### Tantalum vacancies: calculated outward shift of the neighbours and maximum shift of a host atom

The table below lists the outward shift of the neighbours and maximum shift of a host atom of 18 tantalum vacancies, calculated with PBEsol in GPAW 26.7.0.

| crystal | crystal structure | defect | mean outward shift of neighbours (Å) | max. shift of a host atom (Å) |
|---|---|---|---|---|
| TaNbC2 | P-6m2 | Ta vacancy, cell of 35 atoms | 0.18 | 0.2 |
| LiTa2S4 | – | Ta vacancy, sheet, cell of 27 atoms | 0.03 | 0.2 |
| Ta2NbSi6 | C222 | Ta vacancy, cell of 35 atoms | −0.09 | 0.2 |
| TaSi2 | P6_222 | Ta vacancy, cell of 26 atoms | −0.07 | 0.2 |
| TaCu3S4 | P-43m | Ta vacancy, cell of 31 atoms | −0.14 | 0.2 |
| Ta | bcc | Ta vacancy, cell of 31 atoms | −0.15 | 0.1 |
| TaGe2 | P6_222 | Ta vacancy, cell of 26 atoms | −0.06 | 0.1 |
| HfTa2Ge6 | C222 | Ta vacancy, cell of 35 atoms | −0.06 | 0.1 |
| TaNb2N3 | R32 | Ta vacancy, −1% biaxial strain in the (0001) plane, cell of 23 atoms | 0.11 | 0.1 |
| HfTa4C5 | C2/m | Ta vacancy (site 2 of 2), cell of 29 atoms | 0.07 | 0.1 |
| TaNb3C4 | P-6m2 | Ta vacancy, cell of 31 atoms | 0.05 | 0.1 |
| Ta3NbSi4C8 | I-4m2 | Ta vacancy (site 2 of 2), cell of 31 atoms | 0.10 | 0.1 |
| ZrTa3C4 | Pm-3m | Ta vacancy, cell of 31 atoms | 0.07 | 0.1 |
| TaNbP2 | Imm2 | Ta vacancy, cell of 35 atoms | −0.05 | 0.1 |
| Ta2C | CdI2 type | Ta vacancy, cell of 26 atoms | 0.07 | 0.1 |
| ZrTa2C3 | P-3m1 | Ta vacancy, cell of 23 atoms | 0.06 | 0.1 |
| TaMo2B6 | P6/mmm | Ta vacancy, cell of 35 atoms | −0.06 | 0.1 |
| TaWMo | I4mm | Ta vacancy, cell of 26 atoms | −0.02 | 0.0 |

The largest outward shift of the neighbours in the table, 0.18 Å, is found for the Ta vacancy in TaNbC2. At the other end, the Ta vacancy in Ta has the smallest outward shift of the neighbours, −0.15 Å. The maximum shift of a host atom and the outward shift of the neighbours appear to vary independently here. Averaged over the 7 crystals that contain carbon, the outward shift of the neighbours is 0.09 Å. For the remaining crystals the mean is −0.05 Å.